Results for crystals that contain magnesium: density, volume per atom, maximum zone-centre phonon frequency without LO shift and minimum optical phonon frequency

The following table gives calculated values for 11 crystals that contain magnesium: the density, volume per atom, maximum zone-centre phonon frequency without LO shift and minimum optical phonon frequency, obtained with PET-MAD-S 1.6 in UPET.

```
crystal,structure,density (g/cm³),volume per atom (Å³),"max. phonon at Γ, no LO shift (cm⁻¹)",min. optical phonon at Γ (cm⁻¹)
MgSn2Pb2Te5,P4mm,6.87,31.755,203,-41.66
MgZn,WC type,4.14,18.000,259,140.82
MgCdHg2Se4,Pmm2,6.19,28.644,279,21.26
MgSiAs2,R-3m,4.46,18.822,317,119.47
Na2Mg2SbP,P4mm,2.83,24.181,320,73.95
MgHgS2,P3m1,4.91,24.432,327,49.56
Ba2MgCl6,P-3m1,3.26,28.979,356,-167.17
LiMgSb,half-Heusler,3.99,21.232,405,131.50
Ba2MgWS6,Fm-3m,4.84,23.143,460,-52.80
Mg2AuN,R3m,7.55,14.280,515,85.56
K2MgCl2F2,I4/mmm,2.15,23.274,556,-45.50
```

On the whole, the volume per atom and the minimum optical phonon frequency move in opposite directions: where the volume per atom is larger, the minimum optical phonon frequency is mostly lower. An exception can be seen in MgCdHg2Se4 and Ba2MgWS6. With a volume per atom of 28.644 Å³ against 23.143 Å³, MgCdHg2Se4 has the larger volume per atom, and still its minimum optical phonon frequency is higher: 21.26 cm⁻¹ against -52.80 cm⁻¹ for Ba2MgWS6. With 31.755 Å³, the volume per atom of MgSn2Pb2Te5 is the largest in the table. The volume per atom of Mg2AuN, 14.280 Å³, is the smallest. Negative entries in the phonon table are the way imaginary frequencies are written. Where one appears, the structure is not stable as given.